Crystals that contain niobium and their calculated formation energy and net spin moment per atom

Calculations with VASP at the PBE+U level yielded the formation energy and net spin moment per atom reported below for 10 crystals that contain niobium.

```
crystal              formation energy (eV/atom)  net moment per atom (μB)
Na2Nb4Fe2O13 (C2/m)                      -2.642                       0.0
CsNbV3O9 (Pmn2_1)                        -2.611                       0.2
Na2Nb2MnO7 (Cmcm)                        -2.599                       0.0
Nb2Mn3O8 (C2/c)                          -2.591                       0.0
K3Nb3Co2O12 (P-62m)                      -2.381                       0.0
Nb2ZnNi2O8 (C2/c)                        -2.262                       0.0
K3Nb3Ni2O12 (P31m)                       -2.213                       0.3
KNbMn3O9 (Pmn2_1)                        -2.107                       0.6
Nb3VPt4O13 (R3m)                         -1.759                       0.1
Gd9Nb4As (P6_3/mmc)                      -0.065                       5.2
```

In general, a higher formation energy goes along with a larger net spin moment per atom in this set. This trend does not hold for every pair, however. Of Nb2ZnNi2O8 and CsNbV3O9, Nb2ZnNi2O8 has the higher formation energy (-2.262 eV/atom against -2.611 eV/atom), yet its net spin moment per atom (0.0 μB) is smaller than that of CsNbV3O9 (0.2 μB). An additional exception appears for Nb3VPt4O13 and K3Nb3Ni2O12, where the higher formation energy belongs to Nb3VPt4O13 (-1.759 eV/atom, as opposed to -2.213 eV/atom) even though the net spin moment per atom of Nb3VPt4O13 is smaller (0.1 μB compared with 0.3 μB).